For 13 crystals that contain zirconium, the table gives mean nearest-neighbour distance, formation energy, minimum direct gap and density. The values come from PBE calculations run in Quantum ESPRESSO.

| crystal | structure | mean nearest-neighbour distance (Å) | formation energy (eV/atom) | minimum direct gap (eV) | density (g/cm³) |
|---|---|---|---|---|---|
| ZrHf2TiO8 | Amm2 | 2.01 | -3.2994 | 2.873 | 7.8 |
| ZrTiO4 | C2/m | 1.98 | -3.2307 | 2.902 | 4.3 |
| ZrTiO4 | P2_1/m | 1.98 | -3.1752 | 2.824 | 5.0 |
| Sr2ZrTiO6 | Pmna | 2.12 | -3.1745 | 2.134 | 5.2 |
| Ba3ZrTi2O9 | Amm2 | 2.13 | -3.1486 | 2.669 | 5.9 |
| ZrTi3O8 | P-4m2 | 1.98 | -3.1133 | 2.226 | 4.1 |
| ZrTiO4 | P-4m2 | 1.99 | -3.1073 | 2.433 | 5.2 |
| Ba2ZrSi2O8 | P4bm | 1.84 | -3.0703 | 4.576 | 4.4 |
| Y2ZrZnO6 | P2_1/c | 2.10 | -3.0534 | 2.841 | 5.7 |
| Zr3SiO8 | P-4m2 | 1.99 | -2.9101 | 1.683 | 5.4 |
| SrZrHfPbO6 | R3m | 2.15 | -2.8669 | 3.857 | 7.5 |
| Sr2ZrSnO6 | Pmna | 2.18 | -2.7165 | 2.478 | 5.7 |
| ZrTiPb2O6 | I4mm | 2.05 | -2.3915 | 2.851 | 7.7 |

- Of all entries, ZrHf2TiO8 has the highest density (7.8 g/cm³) and ZrTi3O8 the lowest (4.1 g/cm³).
- Crystals with a higher density mostly have a larger mean nearest-neighbour distance as well.
- The trend does not hold for ZrHf2TiO8 and Sr2ZrSnO6. Although the density of ZrHf2TiO8 is higher (7.8 g/cm³ versus 5.7 g/cm³), its mean nearest-neighbour distance is smaller (2.01 Å versus 2.18 Å).

Whether each of these crystals can be made is not settled by such calculations, and some of them exist only on paper.